### Calculated band gaps of crystals of four elements

Calculated values of the band gaps are presented for 15 crystals of four elements. The calculations were carried out with GPAW at the r2SCAN level. Prior to these calculations, all structures were relaxed using PBEsol. Values of the mean atomic mass are derived from the formula rather than from the calculations.

```
crystal              mean atomic mass (u)  band gap (eV)
K2AgAuO4 (P-1)                      55.88            0.6
AlIn3As3P (Amm2)                    78.40            0.9
KVTl2F6 (Fm-3m)                     61.28            0.0
ZrHfSi2O8 (I-4m2)                   37.82            5.4
LiNiSe2S2 (P2/m)                    47.95            0.0
Rb2LiMoF6 (Fm-3m)                   38.78            2.9
ZrHfTi2Si4 (Pmmm)                   59.72            0.0
Al3Ga4InP8 (Pm)                     45.15            1.9
La2Ru6SiGe3 (P-6m2)                 94.18            0.0
CsRbGeI6 (F-43m)                   116.93            0.0
GePbSeS (R3m)                       97.72            0.3
Zn2Cd2TeSe3 (Cm)                    90.01            0.9
ScAl2InO6 (P-3m1)                   30.97            3.6
MgPbSeS (R3m)                       85.63            1.0
KNa2ScF6 (Fm-3m)                    24.40            6.0
```

A higher mean atomic mass is, for the most part, accompanied by a smaller band gap. Comparing Zn2Cd2TeSe3 with LiNiSe2S2 illustrates a departure from the trend. With a mean atomic mass of 90.01 u against 47.95 u, Zn2Cd2TeSe3 might be expected to follow the pattern, yet its band gap of 0.9 eV is larger than the 0.0 eV found for LiNiSe2S2.

The tendency is broken too by GePbSeS relative to KVTl2F6: despite the higher mean atomic mass of GePbSeS (97.72 u, against 61.28 u for KVTl2F6), the band gap of GePbSeS (0.3 eV) is larger than that of KVTl2F6 (0.0 eV). Among the 3 crystals that contain oxygen, the mean band gap is 3.2 eV. The remaining crystals have a mean of 1.2 eV.